## Minimum direct gaps in crystals of space group I4_1md

This table covers 7 crystals of space group I4_1md. It gives their minimum direct gaps, calculated with HSE06@PBE. The program was GPAW. The atomic positions and cells were relaxed with r2SCAN before this step. The mass column needs no calculation. The formula fixes it.

```
crystal  minimum direct gap (eV)  mean atomic mass (u)
In2TeS2                     2.41                 84.27
LuAgSeS                     2.69                 98.47
HfSnO4                      4.09                 60.20
SnSiO4                      4.39                 35.13
TaAlO4                      4.60                 45.32
HfSiO4                      5.29                 45.10
SiCO4                       7.10                 17.35
```

In most cases a higher mean atomic mass goes with a smaller minimum direct gap. This is a tendency, not a law. An exception: LuAgSeS has a higher mean atomic mass than In2TeS2 (98.47 u against 84.27 u). Its minimum direct gap is larger all the same (2.69 eV against 2.41 eV). The mean minimum direct gap is 5.59 eV for the 3 crystals that contain silicon, and 3.45 eV for the rest.